**Calculated work function and density of states near the Fermi level of films that contain tantalum**

Here we have calculated the work function and density of states near the Fermi level for 13 films that contain tantalum, using r2SCAN as the method and VASP as the program, and collected the results in a table. The structures used here were not relaxed with the same method but had been relaxed beforehand with PBE.

| crystal | crystal structure | film | work function (eV) | DOS within 0.2 eV of the Fermi level (states/eV per atom) |
|---|---|---|---|---|
| TaNb5P6(010) | Imm2 | 10.0 Å | 4.7 | 0.475 |
| HfTa2NbO8(010) | Imm2 | 3.5 Å | 5.2 | 0.358 |
| TaIr3(111) | Cu3Au type | 4.5 Å | 4.9 | 1.124 |
| TaNbN(100) | P4/nmm | 7.9 Å | 3.6 | 0.669 |
| TaVC2(110) | P4/mmm | 6.5 Å | 3.8 | 0.620 |
| Ta2NbN3(10-10) | P-62c | 13.6 Å | 4.5 | 0.312 |
| ZrTa2C3(001) | Immm | 9.6 Å | 4.3 | 0.368 |
| TaW2Si2Ge(010) | – | 8 Å, Ta at the surface | 3.5 | 0.394 |
| TiTaSiGe(100) | Pmmn | 5.4 Å | 4.2 | 0.745 |
| Ti4Ta5Ni6(110) | – | 11 Å, Ti at the surface | 4.5 | 1.143 |
| Hf2TaNbC4(010) | C2/m | 8.1 Å | 3.6 | 0.254 |
| Ta2Nb2CN3(11-20) | P3m1 | 6.0 Å | 4.3 | 0.515 |
| TiTa2C3(001) | Immm | 9.4 Å | 4.1 | 0.320 |

If we compare the density of states near the Fermi level with the work function, no clear pattern appears in these data. Of all the crystals listed, HfTa2NbO8(010) has the largest work function (5.2 eV) and TaW2Si2Ge(010) the smallest (3.5 eV).